Below are the calculated minimum direct gap, ionisation energy and electron affinity of 7 films with (11-20) faces. The calculations used LDA as implemented in CP2K. The crystal structures used here had been relaxed beforehand with PBEsol.

```
crystal,crystal structure,film,minimum direct gap (eV),ionisation energy (eV),electron affinity (eV)
AlGa2As3(11-20),P3m1,10.1 Å,1.1,5.11,4.4
GaAlSb2(11-20),R3m,8.7 Å,1.0,4.85,4.2
AlGa3As3P(11-20),R3m,7.9 Å,1.5,5.22,4.2
GaInSb2(11-20),P3m1,4.5 Å,1.3,5.20,3.9
MgZnO2(11-20),P3m1,4.9 Å,2.1,5.96,3.8
MgZn3O4(11-20),R3m,8.1 Å,1.5,6.07,4.6
AlInP2(11-20),P3m1,14.0 Å,1.5,5.48,4.3
```

The minimum direct gap and the electron affinity vary largely independently of one another across the table. Of all the entries, MgZn3O4(11-20) reaches the largest electron affinity and MgZnO2(11-20) the smallest, with 4.6 eV and 3.8 eV respectively.